This table holds calculated formation energy and mean nearest-neighbour distance for 15 crystals that contain titanium, obtained with PBE in VASP 6.6.1. The mean atomic mass was derived from the formula rather than computed.

```
crystal      structure  formation energy (eV/atom)  mean nearest-neighbour distance (Å)  mean atomic mass (u)
Ti5Co             R-3m                      -0.099                               2.5348                  49.7
TiNiCu2          F-43m                      -0.155                               2.5469                  58.4
HfTi2CN2          Immm                      -1.481                               2.1786                  52.4
TiCo6Mo          P-6m2                      -0.165                               2.4686                  62.2
Zr2HfTiSe8       P-4m2                      -0.976                               2.6646                  86.7
TiCr4CN4          P3m1                      -0.536                               2.0307                  32.4
Ca3Ti2SnO9          Cm                      -2.789                               1.9903                  31.9
Ti4AlMo2Sn        R-3m                      -0.287                               2.7330                  66.1
ZrTiSi2N4O2         P1                      -1.743                               1.7263                  28.3
Zr2TiN3           C2/m                      -1.711                               2.2140                  45.4
Zr2HfTiS8         C222                      -1.358                               2.4768                  55.4
TiMoC2            P3m1                      -0.208                               2.1797                  42.0
TiNiSi4           R-3m                      -0.343                               2.3779                  36.5
TiAl4Co2Mo        Pmm2                      -0.203                               2.6273                  46.2
Ti5C2N3         I4/mmm                      -1.427                               2.1307                  30.5
```

As a tendency, crystals with a larger mean nearest-neighbour distance also showed a higher mean atomic mass. One exception was TiAl4Co2Mo: its mean nearest-neighbour distance was larger than that of TiCo6Mo (2.6273 Å against 2.4686 Å), yet its mean atomic mass was lower (46.2 u against 62.2 u). Another pair that did not follow the tendency was TiNiSi4 and HfTi2CN2. TiNiSi4 had the larger mean nearest-neighbour distance (2.3779 Å versus 2.1786 Å), but its mean atomic mass was lower, at 36.5 u against 52.4 u. The mean nearest-neighbour distance of Zr2HfTiSe8 (2.6646 Å) was close to that of TiAl4Co2Mo (2.6273 Å), yet their mean atomic mass differed clearly, 86.7 u against 46.2 u.

These calculations did not show whether all of these crystals can be made, and some exist only on paper.